# Calculated values of maximum atomic spin moments for crystals that contain selenium

We calculated the maximum atomic spin moments of 11 crystals that contain selenium with r2SCAN+rVV10, using VASP 6.6.1, and collect the results in the table below. Prior to these calculations, the crystal structures were relaxed with PBE+D3(BJ). The mean atomic mass listed in the table is not a calculated quantity but follows directly from the chemical formula.

```
crystal,structure,max. spin moment of an atom (μB),mean atomic mass (u)
Pt3ReSe2S6,P2/m,1.94,93.5
VPt3Se8,P2/m,1.73,105.7
V2Pt2Se7S,P3m1,1.63,89.7
VPtSe2S2,P2/m,1.47,78.0
VSnSeS3,P2_1/m,1.29,57.5
VTeSe,P-3m1,1.06,85.8
Ti2V2SeS7,Pm,1.02,41.8
V2SeS3,P-6m2,1.01,46.2
VSeS,P-3m1,0.99,54.0
VMo3Se4S4,P3m1,0.99,65.2
V2Mo2SeS7,Pm,0.97,49.8
```

For the majority of entries, a crystal whose mean atomic mass is higher than that of another also has a larger maximum atomic spin moment. Comparing VSeS and Ti2V2SeS7 shows a deviation from this behaviour, since VSeS combines a higher mean atomic mass (54.0 u against 41.8 u) with a maximum atomic spin moment that is smaller (0.99 μB against 1.02 μB). The mean maximum atomic spin moment is 1.69 μB among the 4 crystals that contain platinum and 1.05 μB among the remaining ones.